**Crystals of space group Cm that contain sulfur: formation energy and density**

Calculations with r2SCAN+D3(BJ)-ATM in the unnamed code give the formation energy and density of the 9 crystals of space group Cm that contain sulfur listed in the table below.

```
crystal,formation energy (eV/atom),density (g/cm³)
Ga4Te2SeS,-0.56,5.0
Zn3Ga3SbAs2S3,-0.63,4.9
Zn3Ga3Sb2AsS3,-0.56,4.9
Ga4Se3S,-0.71,4.7
NbReMoS6,-1.07,5.7
TaWS4,-1.13,7.3
Ga4TeSe2S,-0.62,4.9
Zn3SeS2,-0.96,4.6
Ga4Te3S,-0.49,5.1
```

Between the formation energy and the density no clear relation can be seen in this table. Averaged over the 6 crystals that contain gallium, the density comes to 4.9 g/cm³, compared with 5.9 g/cm³ for the rest. The density spans a range from 4.6 g/cm³ for Zn3SeS2 up to 7.3 g/cm³ for TaWS4.